### Calculated maximum atomic orbital moment and maximum atomic spin moment of crystals of three elements

Listed here are 10 crystals of three elements with their maximum atomic orbital moment and maximum atomic spin moment, calculated at the PBEsol+SOC level using VASP. The structures used here had previously been relaxed with PBEsol. The mean atomic mass in the table is not a result of the calculations but follows from the chemical formula.

```
crystal   structure  max. orbital moment of an atom (μB)  mean atomic mass (u)  max. spin moment of an atom (μB)
SmB5C          P4mm                                1.689                 30.92                               5.5
GdMg2Pt9       R-3m                                0.092                163.47                               6.7
Mn2CdCo       F-43m                                0.063                 70.30                               3.3
Fe2CoGe       F-43m                                0.051                 60.81                               2.6
Ga2Fe4Co       R-3m                                0.049                 60.25                               2.2
CsMnSb       P4/nmm                                0.046                103.20                               3.7
Fe3Ge2Pb     P6/mmm                                0.042                 86.67                               1.2
MnFeB        P4/mbm                                0.024                 40.53                               1.2
AlFeO3          R3c                                0.019                 26.16                               4.0
GdGa3O6          R3                                0.018                 46.24                               6.7
```

The 5 crystals that contain iron have a mean maximum atomic spin moment of 2.2 μB, and the others one of 5.2 μB. Sorting the crystals by maximum atomic orbital moment does not bring their maximum atomic spin moments into any recognizable pattern.